The table below lists the bulk modulus, Young's modulus, density and minimum optical phonon frequency of 8 crystals that contain phosphorus. I calculated all values with PET-OMat-S in UPET.

| crystal | structure | bulk modulus (GPa) | Young's modulus (GPa) | density (g/cm³) | min. optical phonon at Γ (cm⁻¹) |
|---|---|---|---|---|---|
| Rb6AsP | P-6m2 | 11 | 11 | 2.94 | 35.8 |
| NiAgPI | R3m | 60 | 25 | 6.39 | 21.5 |
| MgSnBiP | I2_12_12_1 | 38 | 44 | 5.09 | 54.4 |
| CuGeP2 | I-42d | 82 | 58 | 4.31 | 96.3 |
| AlGa3Au2P6 | Cm | 71 | 68 | 5.39 | 35.8 |
| Ga7Sb4P3 | Imm2 | 54 | 83 | 4.90 | 39.1 |
| Cr2Cu2AsP | P4mm | 111 | 144 | 7.09 | 90.9 |
| TaNbMo2P4 | Pmm2 | 195 | 301 | 8.01 | 80.5 |

In most cases, the crystal with the higher density also has the higher bulk modulus. I note an exception in NiAgPI and CuGeP2: NiAgPI has the higher density (6.39 g/cm³, against 4.31 g/cm³ for CuGeP2), while its bulk modulus of 60 GPa is lower than the 82 GPa of CuGeP2. Among these crystals, the density of TaNbMo2P4 is highest, at 8.01 g/cm³, while that of Rb6AsP is lowest, at 2.94 g/cm³.

I cannot tell from these calculations whether every crystal here can actually be made. Some of them are known only on paper.